Results: estimated Vickers hardness and bulk modulus of crystals of four elements

Below are the estimated Vickers hardness and bulk modulus of 11 crystals of four elements. Every value was computed with PET-MAD-S 1.6 using UPET.

```json
[
  {"crystal": "B3SbAsP", "structure": "P3m1", "estimated Vickers hardness (GPa)": 17, "bulk modulus (GPa)": 135},
  {"crystal": "GaBAsP", "structure": "P3m1", "estimated Vickers hardness (GPa)": 10, "bulk modulus (GPa)": 98},
  {"crystal": "Ga4B2Sb3P3", "structure": "P1", "estimated Vickers hardness (GPa)": 8, "bulk modulus (GPa)": 78},
  {"crystal": "Ga4InAs4N", "structure": "R3m", "estimated Vickers hardness (GPa)": 6, "bulk modulus (GPa)": 72},
  {"crystal": "AlGa2As2P", "structure": "I-4m2", "estimated Vickers hardness (GPa)": 6, "bulk modulus (GPa)": 69},
  {"crystal": "Ga2In4As3P3", "structure": "Cm", "estimated Vickers hardness (GPa)": 5, "bulk modulus (GPa)": 63},
  {"crystal": "Ga3InSb2P2", "structure": "Fmm2", "estimated Vickers hardness (GPa)": 5, "bulk modulus (GPa)": 58},
  {"crystal": "AlGa3Sb3P", "structure": "Pmm2", "estimated Vickers hardness (GPa)": 5, "bulk modulus (GPa)": 56},
  {"crystal": "In5Sb2As2P", "structure": "R3m", "estimated Vickers hardness (GPa)": 4, "bulk modulus (GPa)": 51},
  {"crystal": "Ga2In4Sb3As3", "structure": "Cm", "estimated Vickers hardness (GPa)": 4, "bulk modulus (GPa)": 49},
  {"crystal": "GaIn3Sb3As", "structure": "Amm2", "estimated Vickers hardness (GPa)": 3, "bulk modulus (GPa)": 47}
]
```

In this set, GaIn3Sb3As has the lowest bulk modulus, at 47 GPa, and B3SbAsP the highest bulk modulus, at 135 GPa. Broadly speaking, crystals whose bulk modulus is higher mostly have a higher estimated Vickers hardness too. The 3 crystals that contain boron have a mean bulk modulus of 104 GPa, compared with 58 GPa for the rest.